### Data set of crystals that contain calcium with band gap, volume per atom and formation energy

With PBEsol in Quantum ESPRESSO, the band gap, volume per atom and formation energy were calculated for 15 crystals that contain calcium. The table collects the results. Of the listed quantities, only the mean atomic mass is not a calculated result, since the formula fixes it.

| crystal | structure | mean atomic mass (u) | band gap (eV) | volume per atom (Å³) | formation energy (eV/atom) |
|---|---|---|---|---|---|
| SrCaGa8 | Cmmm | 68.5 | 0.00 | 20.04 | -0.418 |
| CaGeBN | P4/nmm | 34.4 | 0.00 | 13.78 | -0.560 |
| CaMo6S8 | R-3 | 58.2 | 0.00 | 17.81 | -0.993 |
| CaPdH3 | cubic perovskite | 29.9 | 0.00 | 9.94 | -0.614 |
| SrCaPd4P4 | Cmmm | 67.7 | 0.00 | 16.74 | -0.903 |
| Ca3Au | Pnma | 79.3 | 0.00 | 31.47 | -0.463 |
| SrCaRu2O6 | Imm2 | 42.6 | 0.00 | 11.61 | -1.891 |
| CaCrSe4 | I4_1/amd | 68.0 | 0.00 | 27.05 | -0.615 |
| SrCaHfRuO6 | I-4 | 50.3 | 0.00 | 12.33 | -2.661 |
| CaSi2 | CdI2 type | 32.1 | 0.00 | 20.77 | -0.411 |
| Ca3AsBr3 | Pm-3m | 62.1 | 1.50 | 28.69 | -1.902 |
| CaAu2O4 | I4_1/a | 71.1 | 1.70 | 12.85 | -1.168 |
| SrCaTi2O6 | I-42m | 31.9 | 2.23 | 11.42 | -3.262 |
| Ba3CaZr4O12 | P-42m | 50.4 | 3.44 | 14.24 | -3.362 |
| SrCaTaGaO6 | I-4 | 47.4 | 4.30 | 11.83 | -2.855 |

Across the table, a larger volume per atom is mostly found in crystals whose mean atomic mass is higher. Against this tendency, CaAu2O4 has a higher mean atomic mass than CaSi2 (71.1 u against 32.1 u) but a smaller volume per atom (12.85 Å³ against 20.77 Å³).

A close match in mean atomic mass does not mean a close match in volume per atom. CaSi2 has 32.1 u and SrCaTi2O6 31.9 u, yet the volume per atom is 20.77 Å³ for the one and 11.42 Å³ for the other. A mean volume per atom of 12.38 Å³ is found for the 6 crystals that contain oxygen, and one of 20.70 Å³ for all others.